### Calculated maximum atomic spin moments of crystals that contain magnesium

For 9 crystals that contain magnesium, we calculated the maximum atomic spin moments with LDA, using GPAW. The results are collected in the table below. The geometries used here come from an earlier relaxation with PBE. No calculation was needed for the mean atomic mass, which is given by the formula.

| crystal | max. spin moment of an atom (μB) | mean atomic mass (u) |
|---|---|---|
| MgCo4Ge (P-6m2) | 1.249 | 55 |
| MgV2O4 (spinel) | 1.582 | 27 |
| MgMn6Al2GaAs3 (P-6m2) | 1.833 | 54 |
| MgMn6AlGa2As3 (P-6m2) | 1.877 | 57 |
| MgMn6Ga3As3 (P-6m2) | 1.951 | 61 |
| MgCr4S8 (R3m) | 2.580 | 38 |
| MgCr4Se8 (R3m) | 2.687 | 66 |
| MgMnTe2 (P-4m2) | 3.982 | 84 |
| MgMnTe2 (Pmn2_1) | 4.161 | 84 |

Of all entries, MgMnTe2 (Pmn2_1) has the largest maximum atomic spin moment (4.161 μB), while MgCo4Ge has the smallest (1.249 μB). The maximum atomic spin moment and the mean atomic mass broadly follow each other in this table: where one is larger, the other is mostly higher. An example that does not fit is MgCr4S8, whose maximum atomic spin moment (2.580 μB) is larger than that of MgCo4Ge (1.249 μB), although its mean atomic mass (38 u) is lower than that of MgCo4Ge (55 u).